**Results on density, formation energy and mean nearest-neighbour distance for crystals that contain molybdenum**

Listed below are the density, formation energy and mean nearest-neighbour distance of 12 crystals that contain molybdenum. All values are calculated, with PBE+D3(BJ) as the method and VASP as the program.

| crystal | density (g/cm³) | formation energy (eV/atom) | mean nearest-neighbour distance (Å) |
|---|---|---|---|
| MoAsBr (P-6m2) | 7.23 | −0.0390 | 2.61 |
| MoSbBr (P-6m2) | 7.63 | 0.0399 | 2.72 |
| Ta2Mo2O11 (R-3m) | 5.15 | −2.4005 | 1.81 |
| TiTaMo2S8 (P3m1) | 5.24 | −1.0953 | 2.42 |
| TaVWMoO11 (R3m) | 5.09 | −2.2294 | 1.79 |
| TiMo3S8 (P-6m2) | 4.69 | −1.0614 | 2.40 |
| Mo2TeS3 (P-3m1) | 6.10 | −0.7698 | 2.46 |
| Ta2Mo2Se3S5 (Pm) | 6.92 | −0.9403 | 2.45 |
| TaMo2SbO11 (R3m) | 4.77 | −2.0286 | 1.81 |
| MoSnS4 (P2_1/m) | 4.77 | −0.5718 | 2.48 |
| W3MoSe7S (P3m1) | 8.74 | −0.6298 | 2.51 |
| Mo4Te7Se (Pm) | 7.92 | −0.2722 | 2.70 |

Among all entries, the formation energy is highest for MoSbBr, with 0.0399 eV/atom, and lowest for Ta2Mo2O11, with −2.4005 eV/atom. Where the formation energy is higher, the mean nearest-neighbour distance is usually larger too. MoAsBr and Mo4Te7Se form an exception: the higher formation energy belongs to MoAsBr (−0.0390 eV/atom, compared with −0.2722 eV/atom), whereas its mean nearest-neighbour distance (2.61 Å) is smaller than that of Mo4Te7Se (2.70 Å). A distinction can be drawn between the 3 crystals that contain oxygen, with a mean formation energy of −2.2195 eV/atom, and the rest, with −0.5933 eV/atom. It remains outside the scope of such calculations to show whether all these crystals can be made, and some are known only on paper.